### A data brief on crystals of space group Pmn2_1 that contain antimony: lattice parameter a and lattice parameter b

This brief collects calculated values of lattice parameter a and lattice parameter b for 6 crystals of space group Pmn2_1 that contain antimony. All calculations were done with SevenNet-0 in SevenNet 0.13.0.

```
crystal	a (Å)	b (Å)
TaNb2SbC2S2	3.1496	6.30
InNi2Sb	3.9262	6.33
GaPt2Sb	3.8267	6.34
InCu2Sb	4.0747	6.85
GaInSbAs	4.3157	8.85
GaInSbP	4.1354	8.87
```

At 8.87 Å, the lattice parameter b of GaInSbP is the largest in the set. At the other end is TaNb2SbC2S2, with 6.30 Å. On the whole, the lattice parameter a and the lattice parameter b rise together: a larger lattice parameter a mostly goes with a larger lattice parameter b. Compare InNi2Sb with GaPt2Sb: the lattice parameter a is 3.9262 Å for InNi2Sb and 3.8267 Å for GaPt2Sb, so InNi2Sb has the larger lattice parameter a. Its lattice parameter b, however, is smaller, 6.33 Å against 6.34 Å. Of the crystals listed, 3 contain gallium. Their mean lattice parameter b is 8.02 Å, compared with 6.49 Å for the others.